Effective hole mass and mean nearest-neighbour distance of crystals that contain calcium

The effective hole mass and mean nearest-neighbour distance given here for 6 crystals that contain calcium are calculated values (LDA, ABINIT).

```
crystal	structure	hole mass (mₑ)	mean nearest-neighbour distance (Å)
SrCaTe2	R-3m	0.300	3.156
CaS	rock salt	0.451	2.781
CaSiO3	cubic perovskite	0.857	1.911
SrCaO2	R-3m	0.806	2.419
SrCaS2	R-3m	0.464	2.841
CaMo2PbO8	I-4	1.684	1.887
```

In general, the effective hole mass is smaller where the mean nearest-neighbour distance is larger. Although the mean nearest-neighbour distance of SrCaS2 (2.841 Å) is larger than that of CaS (2.781 Å), the effective hole mass of SrCaS2 (0.464 mₑ) is larger than that of CaS (0.451 mₑ).